SevenNet calculations with SevenNet-l3i5 provided the surface energy and mean nearest-neighbour distance of the 13 films with (10-11) faces in the table.

| crystal | crystal structure | film | surface energy (J/m²) | mean nearest-neighbour distance (Å) |
|---|---|---|---|---|
| AlGaO3(10-11) | R-3 | 12.1 Å | 1.60 | 1.8477 |
| TiO2(10-11) | P3_121 | 3.9 Å | 0.56 | 1.8856 |
| AlB2(10-11) | P6/mmm | 14.2 Å | 1.28 | 1.9033 |
| MgB2(10-11) | P6/mmm | 12.7 Å | 1.57 | 1.9477 |
| Zr3O2(10-11) | R-3c | 11.5 Å | 0.66 | 2.2171 |
| HfCu2P2(10-11) | P-3m1 | 8.6 Å | 1.32 | 2.3586 |
| Ti3Sn(10-11) | P6_3/mmc | 3.4 Å | 1.42 | 2.5545 |
| SrAl2Si2(10-11) | P-3m1 | 9.7 Å | 0.60 | 2.6291 |
| Ti(10-11) | P6/mmm | 15.9 Å | 0.92 | 2.6777 |
| RhPb(10-11) | P6/mmm | 12.1 Å | 0.80 | 2.6887 |
| Re(10-11) | hcp | 10.5 Å | 2.46 | 2.7106 |
| GeSb2Te2Se2(10-11) | R-3m | 3.5 Å | 0.23 | 2.7260 |
| Sc(10-11) | hcp | 5.0 Å | 0.85 | 3.0947 |

Of the crystals listed, Sc(10-11) has the largest mean nearest-neighbour distance (3.0947 Å) and AlGaO3(10-11) the smallest (1.8477 Å). No clear relation between the surface energy and the mean nearest-neighbour distance is apparent in the table.